The table below gives the maximum shift of a host atom and defect formation energy of 8 point defects in crystals that contain cadmium, all calculated with MACE-MPA-0+D3(BJ) in MACE.

| crystal | crystal structure | defect | max. shift of a host atom (Å) | defect formation energy (eV) |
|---|---|---|---|---|
| CdBr2 | R-3m | Br interstitial, cell of 37 atoms | 1.920 | 1.2 |
| CdHg4S5 | I-4m2 | Hg interstitial, cell of 31 atoms | 1.561 | 1.7 |
| Zn2CdS3 | P3m1 | S vacancy (site 4 of 6), cell of 35 atoms | 0.524 | 2.3 |
| ZnCdTe2 | P3m1 | Cd vacancy, cell of 35 atoms | 0.388 | 1.6 |
| Cd3TeSeS | P3m1 | Te-on-S antisite (site 2 of 2), cell of 36 atoms | 0.362 | 0.5 |
| Zn3Cd2S5 | R3m | Cd interstitial, cell of 31 atoms | 0.295 | 2.6 |
| MnCd4S5 | R3m | Cd vacancy (site 4 of 4), cell of 29 atoms | 0.256 | 2.9 |
| Zn3Cd3TeSe3S2 | P31m | Te-on-Se antisite, cell of 36 atoms | 0.161 | 0.5 |

The maximum shift of a host atom ranges from 0.161 Å for the Te-on-Se antisite in Zn3Cd3TeSe3S2 up to 1.920 Å for the Br interstitial in CdBr2. Comparing maximum shift of a host atom with defect formation energy across these crystals, I find no recognisable pattern. The 4 crystals that contain zinc have a mean maximum shift of a host atom of 0.342 Å, compared with 1.025 Å for the rest.